## Calculated density of states near the Fermi level and volume per atom of crystals of space group P6_3/mmc

The density of states near the Fermi level and volume per atom given below for 14 crystals of space group P6_3/mmc were obtained from PBE calculations performed with Quantum ESPRESSO.

| crystal | DOS within 0.2 eV of the Fermi level (states/eV per atom) | volume per atom (Å³) |
|---|---|---|
| Cu | 0.317 | 11.888 |
| MnCoGe | 0.744 | 12.334 |
| NbC | 0.464 | 13.213 |
| Nb2GaC | 0.439 | 14.576 |
| Re | 0.730 | 14.942 |
| InCu2 | 0.194 | 15.361 |
| BaReO3 | 0.497 | 15.438 |
| Nb2InC | 0.462 | 15.958 |
| Zr2InC | 0.288 | 18.466 |
| AuPbO2 | 0.369 | 18.980 |
| BaVS3 | 0.670 | 22.415 |
| PdSb | 0.694 | 25.393 |
| AlSb | 0.615 | 28.948 |
| Sn | 0.054 | 36.680 |

MnCoGe shows the highest density of states near the Fermi level of all entries, 0.744 states/eV per atom. At the other end of the range lies Sn, with 0.054 states/eV per atom. We find no consistent trend linking the density of states near the Fermi level to the volume per atom among the entries listed. Averaged over the 3 crystals that contain indium, the density of states near the Fermi level is 0.315 states/eV per atom. For the other crystals the average is 0.508 states/eV per atom.